## Crystals that contain bismuth and their maximum zone-centre phonon frequency without LO shift and mean nearest-neighbour distance

The following table gives the maximum zone-centre phonon frequency without LO shift and mean nearest-neighbour distance of 14 crystals that contain bismuth, as calculated with PBEsol in VASP. The column for the mean atomic mass was determined by the formula of each compound, not by the calculations.

```
crystal         structure  max. phonon at Γ, no LO shift (cm⁻¹)  mean nearest-neighbour distance (Å)  mean atomic mass (u)
PbBi                 R-3m                                 75.01                               3.2035                208.09
SnBi3                R-3m                                 85.39                               3.1370                186.41
Ag3Bi                Pmm2                                143.02                               2.9155                133.15
InBiSb2             P-4m2                                156.30                               2.8933                141.83
LiMgBi             P4/nmm                                331.54                               2.8825                 80.08
Sr4Bi2O            I4/mmm                                283.04                               2.8576                112.06
Ge2BiSbTe5             Cm                                160.99                               2.8553                123.78
ScNiBi       half-Heusler                                224.12                               2.6702                104.21
Al2In2Bi3P           Pmm2                                374.97                               2.6200                117.69
AlGa3Bi2As2            Cm                                341.15                               2.5293                100.49
CuBiS2              I-42d                                287.08                               2.3933                 84.16
LiBiO2           I4_1/amd                                328.11                               2.3504                 61.98
CuSiBiS               R3m                                508.44                               2.3190                 83.17
BiVO4              I4_1/a                                806.49                               1.8435                 53.99
```

The maximum zone-centre phonon frequency without LO shift ranged from 75.01 cm⁻¹ for PbBi to 806.49 cm⁻¹ for BiVO4. Crystals with a larger mean nearest-neighbour distance generally had a lower maximum zone-centre phonon frequency without LO shift. A comparison of LiMgBi and ScNiBi gave a contrary result: LiMgBi had a larger mean nearest-neighbour distance (2.8825 Å, against 2.6702 Å for ScNiBi), but its maximum zone-centre phonon frequency without LO shift was higher (331.54 cm⁻¹, against 224.12 cm⁻¹). Al2In2Bi3P and LiBiO2 also departed from the tendency: the mean nearest-neighbour distance of Al2In2Bi3P was larger (2.6200 Å compared with 2.3504 Å), but its maximum zone-centre phonon frequency without LO shift (374.97 cm⁻¹) was higher than the maximum zone-centre phonon frequency without LO shift of LiBiO2 (328.11 cm⁻¹). Among the crystals in the table, 3 contain oxygen. Their mean maximum zone-centre phonon frequency without LO shift was 472.55 cm⁻¹, while that of the others was 244.36 cm⁻¹.